### Crystals of three elements compared by band gap and effective electron mass

This table gives the band gap and effective electron mass of 19 crystals of three elements. The figures were calculated, using mBJ within VASP. Structural relaxation was carried out earlier with PBE+D3(BJ) and not repeated for these calculations.

| crystal | band gap (eV) | electron mass (mₑ) |
|---|---|---|
| AlHO2 (Cmc2_1) | 7.71 | 0.47 |
| MgHfO3 (P4mm) | 4.67 | 0.51 |
| SiCO4 (Cmmm) | 3.55 | 0.47 |
| MgGeO3 (P4mm) | 3.50 | 0.33 |
| Ge2CO2 (I-4m2) | 3.09 | 0.37 |
| MgSnO3 (P4mm) | 3.07 | 0.34 |
| ZnSnO2 (P4mm) | 2.37 | 0.59 |
| Ga2SeS (P6_3mc) | 2.03 | 0.56 |
| CdPbO2 (P2_1/m) | 1.80 | 0.44 |
| AuBiCl4 (C2/m) | 1.60 | 0.99 |
| Sn3Se2S4 (Cm) | 1.59 | 0.43 |
| Al2TeSe (R3m) | 1.54 | 0.41 |
| HfTiI8 (P2) | 1.39 | 3.03 |
| Hf2SeS3 (P3m1) | 1.21 | 0.67 |
| PtSnS4 (P2/m) | 1.18 | 0.55 |
| Sn2Se3S (P3m1) | 1.07 | 0.35 |
| WMoS4 (R3m) | 0.94 | 0.75 |
| In2TeSe (R3m) | 0.74 | 0.12 |
| WMoO4 (P-6m2) | 0.54 | 0.67 |

The largest band gap in the table belongs to AlHO2, at 7.71 eV, and the smallest to WMoO4, at 0.54 eV. Knowing the band gap of a crystal here tells us little about its effective electron mass.